Below are 7 sheets that contain chlorine with their net spin moment per atom and band gap. All values were calculated with LDA using Quantum ESPRESSO. All geometries were relaxed with rev-vdW-DF2 first, and the values here were calculated on those.

```
crystal,form,net moment per atom (μB),band gap (eV)
CrCl3,2 layers,0.750,1.431
MnCl2,2 layers,1.667,1.259
Ag2ReCl6,2 layers,0.333,0.346
MoCl3,2 layers,0.110,0.000
Fe2AsCl,single layer,1.207,0.000
FeClO,2 layers,1.319,0.000
FeCl2,4 layers,1.333,0.000
```

The net spin moment per atom ranges from 0.110 μB for MoCl3 up to 1.667 μB for MnCl2. The band gap doesn't follow the net spin moment per atom in any obvious pattern across this table. The 3 crystals that contain iron have a mean net spin moment per atom of 1.286 μB, the others one of 0.715 μB.